# The minimum optical phonon frequency, Poisson's ratio and maximum zone-centre phonon frequency without LO shift of crystals of three elements

Here we collect 8 crystals of three elements and list their minimum optical phonon frequency, Poisson's ratio and maximum zone-centre phonon frequency without LO shift. All values were calculated with optB88-vdW, using VASP 6.6.1.

```
crystal,structure,min. optical phonon at Γ (cm⁻¹),Poisson's ratio,"max. phonon at Γ, no LO shift (cm⁻¹)"
SrTiO3,cubic perovskite,-73.3,0.236,529.85
Mg2AuAs,Heusler,56.1,0.324,211.37
TaNbW2,Heusler,158.0,0.352,226.68
TaW2Mo,Heusler,161.8,0.319,213.05
GaBP2,P-4m2,168.1,0.199,657.90
Al2CoNi,Heusler,188.1,0.339,336.85
GeCO4,I-4,200.6,0.264,951.40
B4PN3,P-43m,489.5,0.141,1160.03
```

If we sort the table by Poisson's ratio, TaNbW2 comes out on top with 0.352 and B4PN3 at the bottom with 0.141. In most cases, going to a crystal with a higher maximum zone-centre phonon frequency without LO shift brings a lower Poisson's ratio. The tendency does not hold everywhere. Take TaNbW2 and Mg2AuAs: TaNbW2 has the higher maximum zone-centre phonon frequency without LO shift, 226.68 cm⁻¹ against 211.37 cm⁻¹, but its Poisson's ratio of 0.352 is higher than the 0.324 of Mg2AuAs. The frequencies in the phonon table are real except for the negative ones, which mark imaginary frequencies. A single imaginary frequency is enough to show that the structure is not stable in this form.